Table of density and bulk modulus for crystals of space group Cm

Listed are 9 crystals of space group Cm and their density and bulk modulus. The calculations used SevenNet-l3i5 and were carried out in SevenNet.

```
crystal     density (g/cm³)  bulk modulus (GPa)
CoCu                   8.88              203.70
Ni3AgSn2Sb             8.62               92.50
ZrHf3Si8               7.13              129.53
InB4Sb5                6.08               64.34
Si2Ge3Sn3              4.90               58.59
Zn2Al3GaO8             4.69              184.25
Ga7SbAs2P4             4.62               64.16
Mg3HgTeS3              3.90               45.71
Mg3ZnSe4               3.59               46.76
```

CoCu has the highest density in the table, 8.88 g/cm³. The lowest density belongs to Mg3ZnSe4, at 3.59 g/cm³. Crystals with a higher density tend to have a higher bulk modulus as well. Ni3AgSn2Sb and Zn2Al3GaO8 go against this. Although Ni3AgSn2Sb has the higher density of the two (8.62 g/cm³ and 4.69 g/cm³), its bulk modulus of 92.50 GPa is lower than the 184.25 GPa of Zn2Al3GaO8. The density alone does not settle the bulk modulus. Zn2Al3GaO8 and Ga7SbAs2P4 are close in density (4.69 g/cm³, 4.62 g/cm³) yet differ clearly in bulk modulus (184.25 GPa, 64.16 GPa). Calculations of this kind do not show whether all of these crystals can be made. Some of them exist only on paper.